## Formation energy, volume per atom and maximum atomic spin moment of crystals that contain aluminium

The table below holds calculated values of formation energy, volume per atom and maximum atomic spin moment for 6 crystals that contain aluminium. All of them come from PBE runs in VASP 6.6.1. Compared with measurement, PBE usually overestimates volumes slightly. The densities are then slightly too low.

\begin{tabular}{lrrrr}
\hline
crystal & structure & formation energy (eV/atom) & volume per atom (Å³) & max. spin moment of an atom (μB) \\
\hline
TaAl2Ni9 & P4/mmm & -0.438 & 11.6 & 0.1 \\
Al4Ni15Sn & P4/mmm & -0.375 & 11.6 & 0.3 \\
AlFe2Mo & I4/mmm & -0.215 & 12.6 & 1.2 \\
AlNi4Re24 & I-43m & 0.013 & 15.0 & 0.0 \\
CaZn6CrAl3 & P6\_3/mmc & -0.046 & 17.5 & 2.6 \\
LaCr2Al8Tl2 & Cmcm & -0.010 & 18.8 & 2.3 \\
\hline
\end{tabular}

The table shows a tendency for the volume per atom to increase with the formation energy. AlNi4Re24 breaks the pattern relative to CaZn6CrAl3. Its formation energy is higher (0.013 eV/atom against -0.046 eV/atom), and still its volume per atom is smaller (15.0 Å³ against 17.5 Å³). The mean volume per atom is 12.7 Å³ for the 3 crystals that contain nickel and 16.3 Å³ for all others.